### Calculated band gap and formation energy of crystals of space group Pmc2_1 that contain oxygen

For 15 crystals of space group Pmc2_1 that contain oxygen, the band gap and formation energy below were calculated with PBE using GPAW. Mean atomic masses follow from the formulas, not from the calculations.

```
crystal,band gap (eV),formation energy (eV/atom),mean atomic mass (u)
MgZnSi2O6,4.41,-2.250,24.2
TiWO5,2.26,-2.425,44.5
MgZnSnO4,1.78,-1.842,38.9
MgZnGe2O6,2.21,-1.728,33.1
ZrSiO4,4.40,-2.971,30.6
NbVO5,1.48,-2.408,32.0
HfSiO4,4.85,-2.961,45.1
ZnCuO2,0.00,-0.839,40.2
AgBiO2,0.85,-0.657,87.2
MgZnSn2O6,1.51,-1.741,42.3
TaNbO5,2.75,-2.704,50.6
LaNbO4,2.78,-3.076,49.3
MgHf2ZnO6,3.55,-2.805,54.3
LuNbO4,2.87,-3.000,55.3
MgZnO2,2.05,-2.026,30.4
```

Where the formation energy is higher, the band gap is mostly smaller. MgZnSi2O6 is an exception: its formation energy is higher than that of LaNbO4 (−2.250 eV/atom against −3.076 eV/atom), yet its band gap is larger (4.41 eV against 2.78 eV). Likewise, the formation energy of MgZnGe2O6 is higher than that of NbVO5 (−1.728 eV/atom against −2.408 eV/atom), while its band gap is larger (2.21 eV against 1.48 eV).